## Calculated minimum direct gaps of crystals that contain hafnium

Calculations with LDA, carried out in FLEUR, provide the minimum direct gaps of the 10 crystals that contain hafnium listed in the table below. The calculations were performed on crystal structures that had first been relaxed with PBEsol. Unlike the other columns, the mean atomic mass is not calculated but is determined by the formula alone.

| crystal | minimum direct gap (eV) | mean atomic mass (u) |
|---|---|---|
| ZrHfSe4 (P4/nbm) | 0.225 | 97.6 |
| ZrHf2TiSe8 (I-42m) | 0.239 | 94.0 |
| HfSiC2 (P6_3mc) | 1.008 | 57.6 |
| HfSiGePbO8 (P2) | 1.529 | 51.2 |
| HfGe2SnO8 (Cmm2) | 1.745 | 47.5 |
| HfTiSn2O8 (I-42m) | 2.435 | 49.3 |
| HfZn2GeO6 (R3) | 3.046 | 47.8 |
| HfSi5N8 (F-43m) | 3.344 | 30.8 |
| Zr2HfTiO8 (I-42m) | 3.514 | 44.7 |
| Zr2HfO6 (I4/mmm) | 3.555 | 50.8 |

As a general tendency, rather than a rule, the crystals with a larger minimum direct gap are those with a lower mean atomic mass. Zr2HfO6 departs from this tendency: its minimum direct gap is larger than that of HfGe2SnO8 (3.555 eV against 1.745 eV), yet its mean atomic mass is higher (50.8 u against 47.5 u). A mean minimum direct gap of 2.637 eV is found for the 6 crystals that contain oxygen, compared with 1.204 eV for the rest of the table. Calculations of this kind do not establish whether all of these crystals can be synthesised, and some of them exist only on paper.